# Table of volume per atom and density for crystals of space group R-3 that contain oxygen

Calculations with MACE-MPA-0 in MACE provide the volume per atom and density of 12 crystals of space group R-3 that contain oxygen, which are given in the table below. The mean atomic mass is included for reference. It is derived from the formula, not from the calculations.

```
crystal     mean atomic mass (u)  volume per atom (Å³)  density (g/cm³)
BaCo2As2O8                  41.0                  14.1              4.8
BaBiO3                      78.9                  17.2              7.6
AlCuC2O6                    21.1                   9.7              3.6
LaTaPb2O6                   83.0                  16.0              8.6
ZnCoO3                      34.5                   9.7              5.9
HfZnO3                      58.4                  11.9              8.2
SrSnO3                      50.9                  15.2              5.5
CaCdC2O6                    27.3                  12.4              3.7
TiFeBi2O6                   61.8                  13.0              7.9
Sc3BiO6                     44.0                  13.1              5.6
La2MgBiO6                   60.7                  14.5              6.9
MgAg2C2O6                   32.7                  11.7              4.6
```

In general, a larger volume per atom goes together with a higher mean atomic mass. Not every pair follows this pattern. For BaCo2As2O8 the volume per atom is 14.1 Å³ and for HfZnO3 it is 11.9 Å³, so BaCo2As2O8 has the larger volume per atom, yet the mean atomic mass of BaCo2As2O8, 41.0 u, is lower than the 58.4 u of HfZnO3. A further exception is found when SrSnO3 is compared with TiFeBi2O6: SrSnO3 has the larger volume per atom (15.2 Å³ against 13.0 Å³), yet its mean atomic mass is lower than that of TiFeBi2O6 (50.9 u against 61.8 u). Separating the 3 crystals that contain carbon from the others gives mean volumes per atom of 11.3 Å³ and 13.9 Å³, respectively. HfZnO3 and MgAg2C2O6 have nearly the same volume per atom (11.9 Å³ and 11.7 Å³) but clearly different mean atomic masses: 58.4 u and 32.7 u.